## Table of density, formation energy and volume per atom for crystals that contain iron

We calculated the density, formation energy and volume per atom of 11 crystals that contain iron with LDA, using VASP 6.6.1. The table collects the results. Unlike the other columns, the mean atomic mass is taken from the formula alone.

```
crystal,structure,mean atomic mass (u),density (g/cm³),formation energy (eV/atom),volume per atom (Å³)
Cs2FeS2,Ibam,77,4.5,-0.9384,28.6
Mn3FePt12,P4/mmm,160,18.7,-0.1979,14.2
Mn2FePt3,Cmmm,125,15.9,-0.0904,13.1
TiFe8W2Mo,P3m1,80,11.6,-0.2413,11.4
FePb2I6,Fm-3m,137,7.5,-0.5502,30.4
Fe3Ge,Cu3Au type,60,9.0,-0.1283,11.1
FeSiGe,I4/mmm,52,6.7,-0.3556,12.9
Fe3Ni3Pt2,P4mm,92,13.1,-0.0779,11.6
Mn2Fe5NiB4,Pm,41,8.2,-0.4044,8.3
FeSb2,Pnnm,100,8.7,-0.1560,19.0
Fe3RuSi4,R3,48,7.1,-0.6763,11.1
```

The volume per atom ranges from 8.3 Å³ for Mn2Fe5NiB4 up to 30.4 Å³ for FePb2I6. Crystals with a larger volume per atom mostly have a higher mean atomic mass too.

Cs2FeS2 and Mn2FePt3 go against this. Cs2FeS2 has the larger volume per atom, 28.6 Å³ to 13.1 Å³, while its mean atomic mass of 77 u is lower than the 125 u of Mn2FePt3. FeSiGe against TiFe8W2Mo is another exception. FeSiGe has the larger volume per atom, 12.9 Å³ against 11.4 Å³, yet its mean atomic mass is lower: 52 u against 80 u. Same volume per atom within a small margin, 13.1 Å³ for Mn2FePt3 and 12.9 Å³ for FeSiGe, but a clear gap in mean atomic mass: 125 u and 52 u. LDA tends to give slightly smaller volumes than measured. The densities are then slightly too high.